# Point defects in crystals that contain osmium compared by density of states near the Fermi level, distance to the site's neighbours and change in volume per atom

The table lists density of states near the Fermi level, distance to the site's neighbours and change in volume per atom for 10 point defects in crystals that contain osmium, all computed with r2SCAN in the unnamed plane-wave code.

| crystal | crystal structure | defect | DOS within 0.4 eV of the Fermi level (states/eV per atom) | mean distance to neighbours (Å) | change in volume (%) |
|---|---|---|---|---|---|
| ScOs2 | P6_3/mmc | Ti-doped, cell of 36 atoms | 0.860 | 3.053 | -0.46 |
| Os | hcp | 6.25% Ag, +1.5% biaxial strain in the (0001) plane | 0.706 | 2.770 | 0.66 |
| LuOs3B2 | P6/mmm | Pt-doped, cell of 36 atoms | 0.515 | 2.227 | 0.31 |
| CsOs2O6 | Fd-3m | N-doped, cell of 36 atoms | 0.511 | 1.779 | -0.03 |
| ThOs2Si2 | I4/mmm | Ru-doped, cell of 25 atoms | 0.447 | 2.398 | -0.08 |
| OsO3 | ReO3 type | N-doped, cell of 32 atoms | 0.336 | 1.810 | 0.11 |
| ThOs2B2 | Fddd | Zr-doped, cell of 30 atoms | 0.330 | 2.968 | -1.34 |
| ZrOs | CsCl type | 6.25% Co | 0.207 | 2.813 | -0.33 |
| Al13Os4 | C2/m | 7.69% Sn | 0.165 | 2.909 | 2.41 |
| Li2NbOsO6 | R-3 | Te-doped, cell of 40 atoms | 0.108 | 1.922 | 0.41 |

Ti-doped ScOs2 tops the table in density of states near the Fermi level with 0.860 states/eV per atom, while Te-doped Li2NbOsO6 sits at the bottom with 0.108 states/eV per atom. Sorting by the change in volume per atom does not sort the density of states near the Fermi level in any clear way.